### Crystals that contain bromine: band gap and maximum zone-centre phonon frequency without LO shift

This table contains 7 crystals that contain bromine. Their band gap and maximum zone-centre phonon frequency without LO shift were not taken from experiment but calculated with rev-vdW-DF2 in VASP.

```
crystal	structure	band gap (eV)	max. phonon at Γ, no LO shift (cm⁻¹)
InBr	Cmcm	1.1	94.54
PbBr2	P6_3mc	2.4	142.91
PbBr2	Cmce	2.4	143.97
La2GeBr2	R-3m	0.4	183.19
MnBr2	rutile	0.9	186.08
Ge3I4Br2	P-3m1	1.2	188.93
TiPbBr6	P312	1.4	232.84
```

From these values, no systematic dependence of the band gap on the maximum zone-centre phonon frequency without LO shift can be identified. The 3 crystals that contain lead have a mean band gap of 2.1 eV, the remaining ones a mean of 0.9 eV.